### Work function, density of states near the Fermi level, surface energy and mean nearest-neighbour distance of films with (001) faces that contain platinum

For 12 films with (001) faces that contain platinum, the work function, density of states near the Fermi level, surface energy and mean nearest-neighbour distance shown below come from calculations with PBEsol, run in VASP.

| crystal | crystal structure | film | work function (eV) | DOS within 0.2 eV of the Fermi level (states/eV per atom) | surface energy (J/m²) | mean nearest-neighbour distance (Å) |
|---|---|---|---|---|---|---|
| AlPt(001) | P2_13 | 9.8 Å | 4.581 | 0.3 | 1.65 | 2.5380 |
| Cu5Pt(001) | P2/m | 18.7 Å | 4.975 | 0.4 | 1.76 | 2.5160 |
| PdPtAs4(001) | P2_1/c | 9.0 Å | 5.013 | 0.4 | 1.11 | 2.4372 |
| PtSn4(001) | Ccce | 12.8 Å | 4.298 | 0.5 | 0.80 | 2.6975 |
| Cu2Pt(001) | I4/mmm | 4.9 Å | 4.447 | 0.5 | 1.87 | 2.5680 |
| CoPtSi2(001) | P2_1 | 9.4 Å | 5.078 | 0.6 | 1.42 | 2.3358 |
| ZrPt(001) | Cmcm | 12.8 Å | 4.103 | 0.7 | 2.12 | 2.7057 |
| Fe2CoPt(001) | Cmcm | 6.1 Å | 4.875 | 0.9 | 2.19 | 2.4490 |
| VPt2(001) | Immm | 16.8 Å | 5.367 | 1.0 | 2.64 | 2.6671 |
| TiPt(001) | Pmma | 14.5 Å | 3.927 | 1.0 | 1.98 | 2.6942 |
| Ni2Pt(001) | P2/m | 12.5 Å | 5.408 | 1.7 | 1.79 | 2.5003 |
| Pt(001) | fcc | 5.9 Å | 5.782 | 1.8 | 2.25 | 2.7271 |

VPt2(001) tops the list for surface energy with 2.64 J/m², while PtSn4(001) comes last with 0.80 J/m². As a rule, surface energy and density of states near the Fermi level rise together in this table.

Not every pair fits. With a surface energy of 1.65 J/m², AlPt(001) is ahead of PtSn4(001) at 0.80 J/m², but its density of states near the Fermi level of 0.3 states/eV per atom is lower than the 0.5 states/eV per atom of PtSn4(001). ZrPt(001) and Ni2Pt(001) break the pattern too: ZrPt(001) has the higher surface energy of the two (2.12 J/m² against 1.79 J/m²), yet its density of states near the Fermi level of 0.7 states/eV per atom is lower than the 1.7 states/eV per atom of Ni2Pt(001). With a surface energy of 1.76 J/m² against 1.79 J/m², Cu5Pt(001) and Ni2Pt(001) are close in that respect. Their densities of states near the Fermi level are not, at 0.4 states/eV per atom and 1.7 states/eV per atom.